This table gives the defect formation energy and density of states near the Fermi level of 9 point defects in crystals that contain platinum. The figures were calculated, using PBEsol within the unnamed code.

```
crystal     crystal structure                                                                    defect  defect formation energy (eV)  DOS within 0.4 eV of the Fermi level (states/eV per atom)
PtBi2                    Pa-3                                         Bi interstitial, cell of 25 atoms                          2.88                                                      0.423
BaPtSi3                  I4mm                                         Pt interstitial, cell of 26 atoms                          1.11                                                      0.310
PtRh                     R-3m                                              Pt vacancy, cell of 31 atoms                          1.47                                                      1.514
Fe12PdPt3              I4/mmm                      Fe vacancy (next to 8 Fe and 4 Pt), cell of 31 atoms                          1.60                                                      1.138
HfPtTe2Se2                  –        Te-on-Se antisite (next to 1 Hf and 2 Pt), sheet, cell of 36 atoms                          0.19                                                      0.260
Fe6PdPt                P4/mmm                         Pd-on-Fe antisite (site 2 of 2), cell of 32 atoms                         -0.24                                                      1.112
PdPtSi2                P2_1/m  Pd interstitial, −3% biaxial strain in the (010) plane, cell of 33 atoms                          1.87                                                      0.221
SrGa2NiPt              P4/nmm                         Ni-on-Ga antisite (4-fold site), cell of 30 atoms                          1.35                                                      0.551
Sc2MnPt9               P4/mmm                         Mn-on-Pt antisite (site 1 of 4), cell of 24 atoms                          0.37                                                      0.672
```

Of the crystals listed, the Bi interstitial in PtBi2 has the highest defect formation energy (2.88 eV) and the Pd-on-Fe antisite in Fe6PdPt the lowest (-0.24 eV). In this table there is no clear relation between the density of states near the Fermi level and the defect formation energy.